Computed density and mean nearest-neighbour distance for crystals that contain lead

For 6 crystals that contain lead, the table gives the density and mean nearest-neighbour distance. These are calculated values, obtained with PBE0 in the unnamed plane-wave code.

```
crystal,density (g/cm³),mean nearest-neighbour distance (Å)
Zn2GePbP4 (I-4),5.1,2.38
ZnPbP2 (I-42d),5.8,2.45
CaPbO3 (R-3),6.8,2.17
Sn5PbS6 (C2/m),5.6,2.86
Sn5PbSe6 (C2/m),6.4,2.99
Sn5PbTe6 (C2/m),6.7,3.17
```

Across the table, the density does not follow the mean nearest-neighbour distance in any obvious way. In this table, CaPbO3 has the highest density, at 6.8 g/cm³, and Zn2GePbP4 the lowest, at 5.1 g/cm³. Along Sn5PbS6 5.6 g/cm³, Sn5PbSe6 6.4 g/cm³, Sn5PbTe6 6.7 g/cm³, where one element moves down its group and the rest stays the same, the density goes up at every step.